# Computed density of states near the Fermi level, degree of spin polarisation near the Fermi level and net spin moment per atom of crystals that contain manganese

For 8 crystals that contain manganese I ran r2SCAN calculations in VASP 6.6.1. The table gives the resulting density of states near the Fermi level, degree of spin polarisation near the Fermi level and net spin moment per atom. Before computing the values, I relaxed the structures with PBE.

```
crystal,structure,DOS within 0.2 eV of the Fermi level (states/eV per atom),degree of spin polarisation (%),net moment per atom (μB)
MnCdTe2,P-3m1,0.090,80.69,1.25
Nb2MnSi6,C222,0.240,40.47,0.12
MnInPt,P6_3/mmc,0.320,7.40,1.41
Gd2MnAlO6,R-3,0.357,100.00,1.80
MnFePt6,P4/mmm,0.624,3.77,1.20
MnFeCo2,P4mm,0.647,47.55,2.40
MnCo3,P-6m2,0.712,49.95,2.10
Mn3Ni,Cu3Au type,1.142,3.65,2.17
```

The density of states near the Fermi level ranges from 0.090 states/eV per atom for MnCdTe2 to 1.142 states/eV per atom for Mn3Ni. A larger net spin moment per atom tends to go with a higher density of states near the Fermi level, though not in every case. Compare MnInPt and MnFePt6. The net spin moment per atom of MnInPt is larger (1.41 μB against 1.20 μB), but its density of states near the Fermi level, 0.320 states/eV per atom, is lower than that of MnFePt6, 0.624 states/eV per atom.